## Table of band gaps for crystals of four elements

The band gaps of 9 crystals of four elements are given below. These values come from calculations with HSE06+D3(BJ) in VASP 6.6.1. The crystal structures were relaxed beforehand with r2SCAN. One column is not a calculated result. The mean atomic mass follows from the formula of each crystal.

<table>
<tr><th>crystal</th><th>structure</th><th>mean atomic mass (u)</th><th>band gap (eV)</th></tr>
<tr><td>In8SbAs6P</td><td>Cm</td><td>95.05</td><td>0.329</td></tr>
<tr><td>Ga2InSbAs2</td><td>P3m1</td><td>87.64</td><td>0.000</td></tr>
<tr><td>Ga3In2As4P</td><td>R3m</td><td>76.95</td><td>0.799</td></tr>
<tr><td>Zn5TeSeS3</td><td>Imm2</td><td>62.97</td><td>2.116</td></tr>
<tr><td>Ga2InAsN2</td><td>Cm</td><td>59.53</td><td>0.000</td></tr>
<tr><td>Al8Sb3As2P3</td><td>Pm</td><td>51.49</td><td>1.336</td></tr>
<tr><td>Mg4TeSeS2</td><td>P3m1</td><td>45.99</td><td>2.298</td></tr>
<tr><td>InGaZnO4</td><td>R3m</td><td>44.85</td><td>3.001</td></tr>
<tr><td>Na4SeSO8</td><td>F222</td><td>23.64</td><td>5.917</td></tr>
</table>

Compare any two crystals in the table. In most cases, the one with the larger band gap has the lower mean atomic mass. An example against the trend is Ga3In2As4P compared with Ga2InAsN2. With 0.799 eV against 0.000 eV, Ga3In2As4P has the larger band gap. Its mean atomic mass, however, is higher: 76.95 u against 59.53 u.